Listed here are the mean nearest-neighbour distances of 9 crystals of three elements, as obtained from PBE calculations run in VASP. Mind that the mean atomic mass is not calculated here. It is fixed by the chemical formula.

```
crystal   structure  mean nearest-neighbour distance (Å)  mean atomic mass (u)
TaNb3N4       P-6m2                               2.2117                    64
WMo3N4        P-3m1                               2.1698                    66
Re2MoO9      I4/mmm                               1.8895                    51
HfCdO3         C2/m                               2.0779                    68
LaFeSi       P4/nmm                               2.5582                    74
YPt2Si2      P4/nmm                               2.5797                   107
Hf4CN2        I-4m2                               2.2424                   108
Nb2CoIr      P4/mmm                               2.7133                   109
In2Pt8Sb     P4/mmm                               2.7900                   174
```

There is a tendency for the mean nearest-neighbour distance to be larger when the mean atomic mass is higher. The tendency does not hold for HfCdO3 and TaNb3N4. With 68 u against 64 u, HfCdO3 has the higher mean atomic mass, but with 2.0779 Å against 2.2117 Å, its mean nearest-neighbour distance is smaller. The mean atomic mass hardly differs between Hf4CN2 (108 u) and Nb2CoIr (109 u), while the mean nearest-neighbour distance does: 2.2424 Å for Hf4CN2, 2.7133 Å for Nb2CoIr. Of the crystals in the table, In2Pt8Sb has the largest mean nearest-neighbour distance (2.7900 Å) and Re2MoO9 the smallest (1.8895 Å).